**Band gap and elastic constant C12 of crystals that contain sulfur from calculation**

We calculate the band gap and elastic constant C12 of 9 crystals that contain sulfur with PBE, using VASP, and collect the results in the table below.

```
crystal     structure  band gap (eV)  C12 (GPa)
Cu2S     antifluorite            0.0       88.9
Cu3AuSO           R3m            1.1       80.0
Mg3SO2          P-3m1            0.5       73.1
LuHS           P4/nmm            0.4       58.0
PbS          wurtzite            1.4       53.6
ZnCd2S3         I-4m2            1.2       31.2
Ge2SeS           R-3m            0.0       25.3
Na3SI           Pm-3m            2.5        6.6
AuPS4             I-4            0.0        0.5
```

In this table the band gap does not follow the elastic constant C12 in any clear way.